Here we look at 14 crystals of space group P-4m2. Their band gap, volume per atom and density were calculated with mBEEF in VASP and are given in the table.

| crystal | band gap (eV) | volume per atom (Å³) | density (g/cm³) |
|---|---|---|---|
| Ge3Sn | 0.0 | 26.091 | 5.356 |
| TiAl2W5 | 0.0 | 15.029 | 14.101 |
| Al2W5Mo | 0.0 | 14.932 | 14.861 |
| Ge3Pb | 0.0 | 27.130 | 6.505 |
| NbAl2W5 | 0.0 | 15.224 | 14.535 |
| HgPbSe2 | 0.4 | 34.681 | 6.772 |
| Al2CS | 0.9 | 15.070 | 2.701 |
| ZnCdTe2 | 1.3 | 31.839 | 5.646 |
| GaAlAs2 | 1.5 | 22.729 | 4.503 |
| Al2CO | 1.6 | 11.015 | 3.089 |
| Al2AsP | 1.8 | 21.559 | 3.078 |
| GaAlP2 | 2.2 | 20.418 | 3.226 |
| Be4Te3Se | 2.5 | 20.988 | 4.923 |
| Na4InBH8Cl2O8 | 4.4 | 11.594 | 2.533 |

On the whole, the band gap goes down as the density goes up: where the density is higher, the band gap tends to be smaller. Be4Te3Se and Al2CS go against this. Although Be4Te3Se has the higher density of the two, 4.923 g/cm³ against 2.701 g/cm³, its band gap is larger, 2.5 eV against 0.9 eV. Taking only the 3 crystals that contain tungsten, we get a mean band gap of 0.0 eV. The other crystals give 1.5 eV.